## Computed elastic constant C11, volume per atom, formation energy and elastic constant C12 of crystals that contain arsenic

We calculated elastic constant C11, volume per atom, formation energy and elastic constant C12 for 9 crystals that contain arsenic with SevenNet-0+D3(BJ) in SevenNet 0.13.0, and the results are collected in the table below.

| crystal | structure | C11 (GPa) | volume per atom (Å³) | formation energy (eV/atom) | C12 (GPa) |
|---|---|---|---|---|---|
| LuTlAsCl | R3m | 61 | 27.4 | -1.252 | 25.7 |
| Al2AsP | P-4m2 | 134 | 21.5 | -0.512 | 49.4 |
| Al2Ga2SbAs3 | R3m | 95 | 24.3 | -0.283 | 43.9 |
| Al2SbAs | P-4m2 | 94 | 25.6 | -0.251 | 37.3 |
| ZnGa2SiAs4 | I-42m | 84 | 22.3 | -0.231 | 55.6 |
| GaInAs2 | R3m | 83 | 25.7 | -0.220 | 42.6 |
| SbAsTeSe2 | R3m | 60 | 25.8 | -0.142 | 39.2 |
| Sb2As2Te5Se | R3m | 60 | 28.3 | -0.115 | 38.7 |
| SiPbAs2 | R3m | 35 | 26.8 | 0.070 | 19.3 |

In most cases a larger volume per atom goes along with a lower elastic constant C12. SbAsTeSe2 and Al2SbAs are a case where it does not hold. SbAsTeSe2 has 25.8 Å³ for volume per atom and Al2SbAs has 25.6 Å³, yet the elastic constant C12 of SbAsTeSe2 is higher, at 39.2 GPa against 37.3 GPa.